For 14 crystals of four elements, the following table gives the maximum zone-centre phonon frequency without LO shift and transverse speed of sound as calculated with SevenNet-0 in SevenNet.

```
crystal      structure  max. phonon at Γ, no LO shift (cm⁻¹)  transverse speed of sound (km/s)
ScGa2InO6        P-3m1                                 641.8                               3.5
K2NbSbO6         Fm-3m                                 774.9                               4.6
NaCoCuS2          P3m1                                 240.4                               2.2
LiHf2InO6           R3                                 652.8                               2.6
ZrHfGe2O8         C2/m                                 721.4                               3.3
Sr2TiN2F2       I4/mmm                                 438.2                               3.0
AlGaCu2O4         Imm2                                 749.6                               3.2
Na2NbSbO6          R-3                                 818.7                               3.8
Y2SiGeO7            Cm                                 984.1                               3.4
NbVCN             P3m1                                 592.7                               3.9
Ni4Pt3IrSi8         Pm                                 383.5                               1.9
Cd5TeSe2S2       I-4m2                                 241.2                               1.6
TiMoCN             R3m                                 517.7                               2.9
Hf2NbCN2         P-3m1                                 552.3                               2.9
```

No crystal here goes above the transverse speed of sound of K2NbSbO6, which is 4.6 km/s, or below that of Cd5TeSe2S2, which is 1.6 km/s. On the whole, crystals with a higher maximum zone-centre phonon frequency without LO shift also have a higher transverse speed of sound, though not every pair follows this. Not every crystal fits, though. AlGaCu2O4 has a higher maximum zone-centre phonon frequency without LO shift than NbVCN (749.6 cm⁻¹ against 592.7 cm⁻¹), yet a lower transverse speed of sound (3.2 km/s against 3.9 km/s). LiHf2InO6 is a further exception. Its maximum zone-centre phonon frequency without LO shift is higher than that of Sr2TiN2F2 (652.8 cm⁻¹ against 438.2 cm⁻¹), yet its transverse speed of sound is lower than that of Sr2TiN2F2 (2.6 km/s against 3.0 km/s). Taking the 4 crystals that contain niobium on their own, their transverse speed of sound averages 3.8 km/s. For the remaining crystals the mean is 2.8 km/s.